The 12 crystals of space group P4/nmm in the table below were calculated with HSE06 in the unnamed code, and for each we give the density of states near the Fermi level and minimum optical phonon frequency.

```
crystal,DOS within 0.2 eV of the Fermi level (states/eV per atom),min. optical phonon at Γ (cm⁻¹)
TaWGe,0.537,79.3
ZrCoGe2,0.310,101.9
HfTaSi,0.306,103.1
TaCrN,0.271,113.6
ZrNiGe2,0.418,96.8
PtRh,0.978,86.5
TiV2N,0.522,73.8
AgPt,0.432,76.5
ScHfAl,0.678,54.8
TiMo2N,0.380,109.8
TiTa2N,0.377,74.1
ScHfSn,0.406,90.8
```

PtRh has the highest density of states near the Fermi level in the table, at 0.978 states/eV per atom, and TaCrN has the lowest density of states near the Fermi level, at 0.271 states/eV per atom. The minimum optical phonon frequency and the density of states near the Fermi level largely run against each other here: a higher minimum optical phonon frequency usually comes with a lower density of states near the Fermi level. ZrNiGe2 and TiTa2N run against this pattern. ZrNiGe2 has the higher minimum optical phonon frequency (96.8 cm⁻¹ vs. 74.1 cm⁻¹), and still its density of states near the Fermi level, 0.418 states/eV per atom, is higher than the 0.377 states/eV per atom found for TiTa2N. A second exception is PtRh, which has a higher minimum optical phonon frequency than TiV2N (86.5 cm⁻¹ against 73.8 cm⁻¹), yet its density of states near the Fermi level is higher than that of TiV2N (0.978 states/eV per atom against 0.522 states/eV per atom).